## Calculated bulk modulus and band gap for crystals that contain zinc

The numbers in this table are calculated, not measured: bulk modulus and band gap for 8 crystals that contain zinc, from PBEsol runs in the unnamed plane-wave code.

```json
[
  {"crystal": "Zn5CdTe6", "structure": "P31m", "bulk modulus (GPa)": 48, "band gap (eV)": 1.11},
  {"crystal": "Zn5Cd2Te6S", "structure": "R3m", "bulk modulus (GPa)": 49, "band gap (eV)": 0.21},
  {"crystal": "SrZnGaPt", "structure": "R3m", "bulk modulus (GPa)": 67, "band gap (eV)": 0.00},
  {"crystal": "Zn3HgSeS3", "structure": "P3m1", "bulk modulus (GPa)": 69, "band gap (eV)": 0.79},
  {"crystal": "Zn2Ge", "structure": "antifluorite", "bulk modulus (GPa)": 72, "band gap (eV)": 0.00},
  {"crystal": "ZnCu2SiSe4", "structure": "I-4", "bulk modulus (GPa)": 74, "band gap (eV)": 0.65},
  {"crystal": "Mg3ZnO4", "structure": "P-43m", "bulk modulus (GPa)": 125, "band gap (eV)": 2.65},
  {"crystal": "MgZnCu2O4", "structure": "Pmmm", "bulk modulus (GPa)": 187, "band gap (eV)": 0.00}
]
```

There is no obvious pattern linking bulk modulus to band gap among these crystals.

Whether all of these crystals can be made is not something these calculations tell us, and some of them exist only on paper.